# A computational survey of minimum direct gap and ionisation energy in films that contain lithium

Here I report calculated minimum direct gap and ionisation energy for 13 films that contain lithium. All values come from PBEsol calculations carried out in VASP.

| crystal | crystal structure | film | minimum direct gap (eV) | ionisation energy (eV) |
|---|---|---|---|---|
| Li2BrCl(11-20) | – | 8 Å, Cl at the surface | 5.30 | 7.23 |
| Li4BrCl3(010) | C2/m | 3.6 Å | 5.00 | 6.83 |
| LiAlO2(001) | P4_12_12 | 7.8 Å | 3.76 | 6.32 |
| NaLi2H3(10-10) | P-3m1 | 5.3 Å | 3.00 | 4.59 |
| NaLiY2Se4(010) | C2/m | 4.1 Å | 2.75 | 5.54 |
| LiInS2(11-20) | – | 8 Å, S at the surface | 2.52 | 6.40 |
| Na2Li2TeSe(11-20) | R3m | 7.1 Å | 2.21 | 4.63 |
| LiGaSeS(100) | Pmn2_1 | 5.8 Å | 2.06 | 5.89 |
| Na3LiS4(11-20) | P-6m2 | 4.3 Å | 1.65 | 3.88 |
| Li3Cu2I5(110) | – | 10 Å, Cu at the surface | 1.57 | 5.73 |
| LiSbTe2(10-10) | P-3m1 | 14.8 Å | 0.97 | 4.96 |
| CaLiN(010) | Pnma | 3.6 Å | 0.44 | 2.40 |
| LiZn2AgP2(110) | – | 8 Å, Ag at the surface | 0.40 | 4.44 |

At the upper end of the minimum direct gap values lies Li2BrCl(11-20) with 5.30 eV. At the lower end lies LiZn2AgP2(110) with 0.40 eV. As a rule, though not without exceptions, the crystals with a larger minimum direct gap are also those whose ionisation energy is higher. An exception: NaLi2H3(10-10) has a larger minimum direct gap than LiGaSeS(100) (3.00 eV against 2.06 eV), yet its ionisation energy of 4.59 eV is lower than the 5.89 eV of LiGaSeS(100).